Computed work function and density of states near the Fermi level of films with (110) faces

For 16 films with (110) faces, the table gives the work function and density of states near the Fermi level, as calculated with optB86b-vdW in VASP 6.6.1. The crystal structures were relaxed beforehand with PBEsol.

| crystal | crystal structure | film | work function (eV) | DOS within 0.2 eV of the Fermi level (states/eV per atom) |
|---|---|---|---|---|
| Hf(110) | fcc | 14.0 Å | 3.521 | 1.4 |
| Li2MgTl(110) | Heusler | 9.4 Å | 3.634 | 0.4 |
| LiBi(110) | P4/mmm | 21.3 Å | 3.910 | 0.3 |
| Ta2N(110) | I4_1/amd | 6.2 Å | 3.924 | 0.8 |
| NbWC2(110) | P4/mmm | 4.4 Å | 4.085 | 0.5 |
| MgAu(110) | CsCl type | 18.4 Å | 4.212 | 0.3 |
| Y2AuHgPb2(110) | – | 10 Å, Hg at the surface | 4.424 | 0.7 |
| Ti2TaAl3(110) | Pmmm | 6.9 Å | 4.558 | 1.0 |
| Ru(110) | fcc | 9.3 Å | 4.579 | 1.4 |
| InN(110) | rock salt | 11.5 Å | 4.650 | 0.2 |
| ReTe2(110) | Pa-3 | 9.2 Å | 4.664 | 0.7 |
| InPd(110) | CsCl type | 11.5 Å | 4.686 | 0.4 |
| Al2Pt(110) | antifluorite | 12.5 Å | 4.699 | 0.4 |
| AlCoCu(110) | half-Heusler | 7.7 Å | 4.710 | 1.1 |
| AlNi(110) | CsCl type | 8.1 Å | 4.906 | 0.5 |
| MnCo(110) | CsCl type | 9.9 Å | 4.938 | 1.2 |

Density of states near the Fermi level and work function appear unrelated in these data.